### Table of gap between filled and empty levels and maximum atomic spin moment for point defects in crystals that contain oxygen

BEEF-vdW calculations in VASP supply the gap between filled and empty levels and maximum atomic spin moment for the 11 point defects in crystals that contain oxygen of this table. The geometries used here had been relaxed with HSE06.

```
crystal    crystal structure                                    defect  gap between filled and empty levels (eV)  max. spin moment of an atom (μB)
YGaO3                   Pnma                 P-doped, cell of 40 atoms                                      0.98                             0.335
Sr2Hf3O8                C2/m                 P-doped, cell of 26 atoms                                      0.75                             0.335
CaGe2O5                 Pbam                 P-doped, cell of 32 atoms                                      0.70                             0.364
SrZrO3                  Pnma                                   4.17% P                                      0.65                             0.327
Li2O                    Pnma                 P-doped, cell of 48 atoms                                      0.59                             0.315
LiLa2FeO6                R-3                                   16.7% S                                      0.48                             2.382
Si2N2O                Cmc2_1  far pair of Nb dopants, cell of 40 atoms                                      0.44                             0.733
HfO2                  Pca2_1                                   6.25% H                                      0.38                             0.191
AlWO4                   C2/m                Br-doped, cell of 36 atoms                                      0.17                             0.285
SnO2                P4_2/mnm                Ir-doped, cell of 24 atoms                                      0.10                             0.644
Ni2SiO4               spinel                Fe-doped, cell of 28 atoms                                      0.00                             3.637
```

The maximum atomic spin moment ranges from 0.191 μB for HfO2 with 6.25% H to 3.637 μB for Fe-doped Ni2SiO4. The gap between filled and empty levels does not follow the maximum atomic spin moment in any clear way here.